Each of the 8 point defects in crystals that contain oxygen in the table was calculated with r2SCAN using VASP, and the columns give their distance to the site's neighbours and maximum atomic spin moment.

```
crystal    crystal structure                      defect  mean distance to neighbours (Å)  max. spin moment of an atom (μB)
YBiO4               I4_1/amd  Ba-doped, cell of 24 atoms                             2.61                              0.20
LaNbO4                I4_1/a  Sr-doped, cell of 24 atoms                             2.57                              0.08
Mg6ZnO7                 C2/m  Sb-doped, cell of 42 atoms                             2.34                              0.21
Mg2Zn3O5                Imm2                       10% N                             2.01                              0.54
BeO                 wurtzite                     4.17% P                             1.99                              0.34
Ta2O5                   Cmmm                       10% H                             1.92                              0.30
MgZnMo2O8                 P2   V-doped, cell of 24 atoms                             1.79                              0.24
FeBO3                   R-3c                      25% Si                             1.57                              4.12
```

- Of the crystals listed, FeBO3 with 25% Si has the largest maximum atomic spin moment, 4.12 μB, and Sr-doped LaNbO4 the smallest, 0.08 μB.
- The maximum atomic spin moment and the distance to the site's neighbours run roughly against each other: a larger maximum atomic spin moment usually comes with a smaller distance to the site's neighbours.
- The trend does not hold for Mg2Zn3O5 with 10% N and V-doped MgZnMo2O8. With 0.54 μB, Mg2Zn3O5 with 10% N has the larger maximum atomic spin moment (against 0.24 μB for V-doped MgZnMo2O8), but its distance to the site's neighbours is larger: 2.01 Å against 1.79 Å.